The table below lists 20 crystals that contain antimony with their minimum optical phonon frequency, mean nearest-neighbour distance and maximum zone-centre phonon frequency without LO shift, all of them calculated with PBE+D3(BJ) in CP2K.

\begin{tabular}{lrrrr}
\hline
crystal & structure & min. optical phonon at Γ (cm⁻¹) & mean nearest-neighbour distance (Å) & max. phonon at Γ, no LO shift (cm⁻¹) \\
\hline
GaBSbAs & R3m & 64.63 & 2.23 & 606.7 \\
Al3BSbAs3 & Ima2 & 57.86 & 2.30 & 529.1 \\
LiSbO2 & R-3m & -160.39 & 2.32 & 417.0 \\
Al2SbP & R3m & 69.65 & 2.44 & 420.1 \\
CuSbCl4 & P2/m & -71.59 & 2.60 & 255.2 \\
AlSb2As3 & I-4m2 & -26.20 & 2.61 & 347.8 \\
GaIn2Sb2As & Imm2 & 35.49 & 2.63 & 238.3 \\
AlGa2Sb3 & Imm2 & 61.93 & 2.67 & 318.0 \\
GaInSb2 & R3m & 41.13 & 2.72 & 202.6 \\
Sb2S3 & R-3m & 61.98 & 2.72 & 292.2 \\
InAuSb2 & R3m & 20.58 & 2.73 & 165.0 \\
AlIn2Sb3 & P3m1 & 25.08 & 2.75 & 309.0 \\
BiSbS3 & R3m & 55.01 & 2.75 & 280.3 \\
GaIn2Sb3 & P3m1 & 29.70 & 2.76 & 221.4 \\
GaIn2Sb3 & I-4m2 & 14.60 & 2.77 & 187.2 \\
In4Sb3As & P-4m2 & 36.37 & 2.78 & 196.2 \\
Bi2Sb2Te3Se3 & Pm & 44.11 & 2.96 & 173.3 \\
BiSb3Te4Se2 & Cm & 36.91 & 2.98 & 175.6 \\
Sb2Te3 & R-3m & 53.19 & 3.05 & 167.2 \\
Ba2AgSb & Heusler & 61.49 & 3.57 & 96.5 \\
\hline
\end{tabular}

Looking across the table, a higher maximum zone-centre phonon frequency without LO shift tends to come with a smaller mean nearest-neighbour distance. Compare In4Sb3As with InAuSb2. The maximum zone-centre phonon frequency without LO shift is higher for In4Sb3As (196.2 cm⁻¹ against 165.0 cm⁻¹), but the mean nearest-neighbour distance of In4Sb3As is larger (2.78 Å against 2.73 Å).

We see the same kind of exception again with AlIn2Sb3 and GaIn2Sb2As. Here AlIn2Sb3 has the higher maximum zone-centre phonon frequency without LO shift, 309.0 cm⁻¹ against 238.3 cm⁻¹ for GaIn2Sb2As, so you might expect its mean nearest-neighbour distance to follow, but the mean nearest-neighbour distance of AlIn2Sb3 is larger, at 2.75 Å compared with 2.63 Å. If you run down the column, Ba2AgSb has the largest mean nearest-neighbour distance at 3.57 Å, and GaBSbAs has the smallest at 2.23 Å.

The way these tables are set up, imaginary phonon frequencies appear as negative values, so a single negative entry is enough to say the structure isn't stable in this form. Some of these crystals exist only on paper, and calculations of this kind don't show whether all of them can be made.